The mean nearest-neighbour distance, density and formation energy of crystals that contain nitrogen

The mean nearest-neighbour distance, density and formation energy of 15 crystals that contain nitrogen are listed below. They were computed with CP2K 2026.2, using PBE.

```
crystal       structure  mean nearest-neighbour distance (Å)  density (g/cm³)  formation energy (eV/atom)
GaInN2             P3m1                                 2.04            6.264                       −0.13
TaN         zinc blende                                 2.05           12.178                       −0.77
Ti2VCN2            C2/m                                 2.08            5.435                       −1.31
Ti3VCN3            Amm2                                 2.10            5.446                       −1.45
Ta2Nb4N3           C2/m                                 2.15           10.615                       −1.00
TaW2MoCN3          P3m1                                 2.17           13.891                       −0.51
Hf2Nb2MoN5         I4mm                                 2.20           10.588                       −1.22
TaW2N3            P-6m2                                 2.20           15.683                       −0.53
Nb3CN2             C2/m                                 2.21            7.951                       −0.88
HfNb5N6           P-6m2                                 2.22            9.192                       −1.23
Al2InAs2N         I-4m2                                 2.28            4.661                       −0.31
CaScTlN2            R3m                                 2.29            6.404                       −0.81
Zr5C2N3            R-3m                                 2.32            6.864                       −1.48
YSc2InN4         P4/mmm                                 2.34            5.643                       −1.24
Al2In5As6N         Imm2                                 2.53            5.023                       −0.19
```

At the top of the range in formation energy stands GaInN2, with −0.13 eV/atom. At the bottom stands Zr5C2N3, with −1.48 eV/atom. The data give no clear trend between the formation energy and the mean nearest-neighbour distance. The formation energy averages −0.47 eV/atom over the 4 crystals that contain indium. Over the rest it averages −1.02 eV/atom.

Densities from PBE are usually slightly too low. This is because the volumes are slightly larger than measured.